Listed here are 16 crystals of space group P2/m together with their mean nearest-neighbour distance and density, which were computed with SevenNet-0 using SevenNet. The mean atomic mass is fixed by the formula of each crystal and is therefore not a calculated quantity.

| crystal | mean nearest-neighbour distance (Å) | density (g/cm³) | mean atomic mass (u) |
|---|---|---|---|
| Mg4As2BrCl | 2.614 | 3.273 | 45 |
| Mg3ZnO4 | 2.125 | 4.295 | 25 |
| Ca3ZnCu2O6 | 2.076 | 4.651 | 34 |
| YScO3 | 2.152 | 4.760 | 36 |
| Mg3CdO4 | 2.167 | 4.809 | 31 |
| MnCoP4 | 2.243 | 5.014 | 40 |
| Mg3HgO4 | 2.175 | 6.294 | 42 |
| HfTiMo2O8 | 2.022 | 6.338 | 46 |
| TiIrRu2O8 | 1.973 | 7.274 | 48 |
| Pb6SeS5 | 3.010 | 7.431 | 124 |
| MnCu5 | 2.561 | 8.568 | 62 |
| FeNi2Cu | 2.453 | 8.758 | 59 |
| Nb4Co7Cu | 2.500 | 9.100 | 71 |
| In6Co2CuAu3 | 2.743 | 9.746 | 122 |
| NbW2Mo | 2.748 | 13.932 | 139 |
| Fe2NiPt3 | 2.577 | 15.215 | 126 |

Of all the crystals in the table, Pb6SeS5 shows the largest mean nearest-neighbour distance (3.010 Å) and TiIrRu2O8 the smallest (1.973 Å). In general, a larger mean nearest-neighbour distance goes along with a higher mean atomic mass in this set.

This is not without exceptions. Mg3CdO4, whose mean nearest-neighbour distance of 2.167 Å is larger than that of TiIrRu2O8 (1.973 Å), has a mean atomic mass of 31 u, which is lower than the 48 u of TiIrRu2O8. Similar mean nearest-neighbour distances, 2.614 Å for Mg4As2BrCl and 2.577 Å for Fe2NiPt3, go here with distinctly different mean atomic masses, 45 u and 126 u.

These results say nothing about whether each of the crystals can be made, and several exist only on paper.